Table of maximum gap near the Fermi level and maximum atomic orbital moment for point defects in crystals that contain oxygen

Calculations with PBEsol+SOC in VASP 6.6.1 gave the maximum gap near the Fermi level and maximum atomic orbital moment of 11 point defects in crystals that contain oxygen. The table shows the results. These calculations start from structures relaxed beforehand with r2SCAN.

```
crystal   crystal structure                             defect  max. gap near the Fermi level (eV)  max. orbital moment of an atom (μB)
BaNiO2                 Cmcm                             25% Al                               0.561                                0.012
Y2ZnNiO6                R-3         Al-doped, cell of 40 atoms                               0.812                                0.018
Mg4NiO5                C2/m         Ga-doped, cell of 50 atoms                               0.998                                0.138
Ta2O5                  Pmmn                             25% Al                               1.149                                0.003
SrTiO3               I4/mcm         Mn-doped, cell of 40 atoms                               1.434                                0.023
In2O3                  R-3c                             25% Li                               2.002                                0.003
Mg6NiO8               Fm-3m  Mg interstitial, cell of 31 atoms                               2.004                                0.110
Al2O3                  R-3c         Au-doped, cell of 40 atoms                               2.870                                0.277
TiZnO3                  R-3         In-doped, cell of 40 atoms                               2.953                                0.003
Y2Si2O7                C2/m         Hf-doped, cell of 33 atoms                               4.311                                0.139
HfSiO4             I4_1/amd                             25% Na                               4.523                                0.003
```

HfSiO4 with 25% Na has the largest maximum gap near the Fermi level in the table, 4.523 eV. BaNiO2 with 25% Al has the smallest, 0.561 eV. There is no clear trend between the maximum atomic orbital moment and the maximum gap near the Fermi level among these crystals. The maximum atomic orbital moment of Ga-doped Mg4NiO5 (0.138 μB) is close to that of Hf-doped Y2Si2O7 (0.139 μB). The maximum gap near the Fermi level is not. It is 0.998 eV for Ga-doped Mg4NiO5 and 4.311 eV for Hf-doped Y2Si2O7. A mean maximum gap near the Fermi level of 1.094 eV holds for the 4 crystals that contain nickel. The other crystals have a mean maximum gap near the Fermi level of 2.749 eV.